**A table of longitudinal speed of sound, mean nearest-neighbour distance and elastic constant C33 for crystals of three elements**

We calculated the longitudinal speed of sound, mean nearest-neighbour distance and elastic constant C33 of 8 crystals of three elements with PBEsol, using VASP 6.6.1, and collect the results here.

| crystal | structure | longitudinal speed of sound (km/s) | mean nearest-neighbour distance (Å) | C33 (GPa) |
|---|---|---|---|---|
| MgHg2Te3 | P3m1 | 2.935 | 2.806 | 62 |
| Cu3Ag3Sn2 | P-6m2 | 4.034 | 2.770 | 169 |
| In2Ni2Au | P3m1 | 4.127 | 2.561 | 260 |
| LaLuO3 | P3m1 | 4.565 | 2.255 | 159 |
| WSiAs | P4/nmm | 5.354 | 2.556 | 313 |
| TiNbCo6 | P-6m2 | 6.714 | 2.437 | 477 |
| Li2ZrN2 | P-3m1 | 8.233 | 2.106 | 206 |
| Ti2CO | R-3m | 9.099 | 2.111 | 409 |

In this table, MgHg2Te3 has the largest mean nearest-neighbour distance, at 2.806 Å, and Li2ZrN2 the smallest, at 2.106 Å. On the whole, a higher longitudinal speed of sound goes with a smaller mean nearest-neighbour distance, but not in every case. Compare WSiAs and LaLuO3. The longitudinal speed of sound is higher for WSiAs (5.354 km/s against 4.565 km/s), but the mean nearest-neighbour distance of WSiAs is larger (2.556 Å against 2.255 Å), contrary to the trend.